### The effective hole mass, maximum zone-centre phonon frequency without LO shift, electronic permittivity and static permittivity of crystals of space group I-4

For 12 crystals of space group I-4 I calculated the effective hole mass, maximum zone-centre phonon frequency without LO shift, electronic permittivity and static permittivity with PBE, using VASP 6.6.1, and the following table sets out the results.

| crystal | hole mass (mₑ) | max. phonon at Γ, no LO shift (cm⁻¹) | electronic relative permittivity | static relative permittivity |
|---|---|---|---|---|
| SiCO4 | 3.76 | 1071.8 | 2.67 | 5.02 |
| CsLiTeO4 | 2.83 | 770.0 | 2.60 | 5.91 |
| Sc2CdS4 | 2.47 | 339.2 | 5.14 | 9.05 |
| ZrHfTi2O8 | 1.81 | 751.1 | 5.89 | 30.26 |
| ZrHfSi2O8 | 1.54 | 857.3 | 4.43 | 15.69 |
| Mg2SiSnN4 | 1.09 | 749.3 | 5.25 | 9.63 |
| GaPSe4 | 0.75 | 404.6 | 6.99 | 10.13 |
| GeSnSe4 | 0.50 | 268.7 | 6.99 | 10.74 |
| ZnAl2Se4 | 0.43 | 361.0 | 6.30 | 9.21 |
| MgZnCd2S4 | 0.42 | 339.5 | 5.45 | 9.00 |
| Si9Ge | 0.21 | 495.0 | 13.37 | 13.38 |
| Si9Sn | 0.21 | 488.3 | 14.06 | 14.13 |

If I average the effective hole mass over the 4 crystals that contain oxygen, I get 2.48 mₑ. For the rest the mean is 0.76 mₑ. On the whole, crystals with a higher electronic permittivity have a smaller effective hole mass, though the rule is not strict. I would point to GaPSe4 and MgZnCd2S4 as a case that goes against this. Although GaPSe4 has the higher electronic permittivity (6.99, compared with 5.45), its effective hole mass (0.75 mₑ) is larger than that of MgZnCd2S4 (0.42 mₑ). Likewise, ZrHfTi2O8 has a higher electronic permittivity than Mg2SiSnN4, at 5.89 compared with 5.25, while its effective hole mass, 1.81 mₑ, is larger than that of Mg2SiSnN4, which is 1.09 mₑ.